Table of calculated static permittivity, effective electron mass and maximum zone-centre phonon frequency without LO shift: crystals that contain indium

The table collects the calculated static permittivity, effective electron mass and maximum zone-centre phonon frequency without LO shift of 7 crystals that contain indium, obtained with r2SCAN as implemented in the unnamed code. It should be kept in mind that the mean atomic mass follows from the formula and is not a calculated result.

```
crystal            static relative permittivity  electron mass (mₑ)  mean atomic mass (u)  max. phonon at Γ, no LO shift (cm⁻¹)
ScIn3O6 (R3)                              13.61                0.29                    49                                 621.7
ScInO3 (P6_3/mmc)                         15.31                0.36                    42                                 651.6
InAlN2 (Cm)                               10.21                0.19                    42                                 713.8
Al5InN6 (P31m)                             8.89                0.30                    28                                 775.3
TaNbIn2O8 (P2)                            18.32                1.26                    53                                 814.8
Al2GaInO6 (Cm)                            13.64                0.32                    33                                 842.6
NbIn2SbO8 (Cm)                            26.64                0.38                    48                                 897.3
```

In most cases, the static permittivity is higher where the effective electron mass is larger. The tendency does not hold for Al5InN6 and ScIn3O6. With an effective electron mass of 0.30 mₑ, Al5InN6 exceeds ScIn3O6 (0.29 mₑ), but its static permittivity, 8.89, is lower than that of ScIn3O6, 13.61.

Values of the static permittivity range from 8.89 for Al5InN6 to 26.64 for NbIn2SbO8. Averaged over the 3 crystals that contain aluminium, the static permittivity is 10.91. For the other crystals, the average is 18.47.